Calculated defect formation energy, outward shift of the neighbours and maximum shift of a host atom for silicon vacancies in crystals that contain germanium

SevenNet-l3i5 calculations in SevenNet gave the defect formation energy, outward shift of the neighbours and maximum shift of a host atom listed here for 11 silicon vacancies in crystals that contain germanium.

| crystal | crystal structure | defect | defect formation energy (eV) | mean outward shift of neighbours (Å) | max. shift of a host atom (Å) |
|---|---|---|---|---|---|
| Si5Ge2C3 | C2 | Si vacancy (site 2 of 3), cell of 29 atoms | 1.2 | 0.518 | 0.730 |
| Ge2SiN4 | Cc | Si vacancy, cell of 27 atoms | 10.2 | 0.166 | 0.243 |
| Si4Ge2SnC3 | Cm | Si vacancy (site 2 of 4), cell of 29 atoms | -0.2 | -0.028 | 2.776 |
| Si4Ge5Sn | R3m | Si vacancy (site 3 of 4), cell of 29 atoms | 1.9 | -0.229 | 0.356 |
| Si6Ge9Sn | P3m1 | Si vacancy (site 5 of 6), cell of 47 atoms | 2.3 | -0.251 | 0.560 |
| Si11Ge | P-4m2 | Si vacancy (site 3 of 6), cell of 47 atoms | 2.4 | -0.252 | 0.263 |
| Si3Ge5 | P3m1 | Si vacancy (site 1 of 3), cell of 31 atoms | 1.9 | -0.259 | 0.301 |
| Si7Ge | Pm | Si vacancy (site 5 of 7), cell of 31 atoms | 2.3 | -0.273 | 0.383 |
| SiGe | Cm | Si vacancy (next to 2 Ge and 2 Si), cell of 35 atoms | 2.2 | -0.274 | 0.430 |
| SiGe2 | Pm | Si vacancy (site 1 of 4), cell of 23 atoms | 1.4 | -0.516 | 1.950 |
| Si9Ge | R3m | Si vacancy (site 8 of 9), cell of 29 atoms | 1.8 | -0.575 | 2.064 |

Across these crystals, outward shift of the neighbours and maximum shift of a host atom do not follow each other in any clear way. The Si vacancy in Si5Ge2C3 tops the table in outward shift of the neighbours with 0.518 Å, while the Si vacancy in Si9Ge is at the bottom with -0.575 Å.

Defect energies are for neutral defects, with atoms exchanged with the pure elements.